## Computed densities of states near the Fermi level for crystals that contain tantalum

Calculations with HSE06, run in the unnamed plane-wave code, provide the densities of states near the Fermi level of the 13 crystals that contain tantalum below. Before these calculations, a relaxation with r2SCAN fixed the crystal structures. The mean atomic mass listed here derives from the formula and needs no calculation.

```
crystal             mean atomic mass (u)  DOS within 0.2 eV of the Fermi level (states/eV per atom)
Ta2CN (Cmc2_1)                     96.98                                                       0.42
TaPd3 (P6_3/mmc)                  125.05                                                       0.39
Ta3Mo (Fm-3m)                     159.70                                                       0.89
TaGe2 (P6_222)                    108.74                                                       0.31
TaPd2 (Immm)                      131.26                                                       0.47
Ti3TaSi2Ge2 (Pmmm)                 65.75                                                       0.45
TiTaV2Si4 (Pmm2)                   55.38                                                       0.40
TaSi3C4 (P3m1)                     39.16                                                       0.25
TaIr (P4/mmm)                     186.58                                                       0.61
TaAu (P4/mmm)                     188.96                                                       0.52
TiTaMo2Si4 (Pmm2)                  66.63                                                       0.40
TaRh (P4/mmm)                     141.93                                                       0.64
Ti3TaSi4 (Pmm2)                    54.61                                                       0.35
```

The table shows a tendency for the mean atomic mass to be higher when the density of states near the Fermi level is higher. Against the trend, the mean atomic mass of Ti3TaSi2Ge2 is lower than that of TaPd3, 65.75 u against 125.05 u, although its density of states near the Fermi level is higher, 0.45 states/eV per atom against 0.39 states/eV per atom.

The mean density of states near the Fermi level is 0.37 states/eV per atom for the 5 crystals that contain silicon and 0.53 states/eV per atom for all other entries. Of all entries, Ta3Mo has the highest density of states near the Fermi level (0.89 states/eV per atom) and TaSi3C4 the lowest density of states near the Fermi level (0.25 states/eV per atom).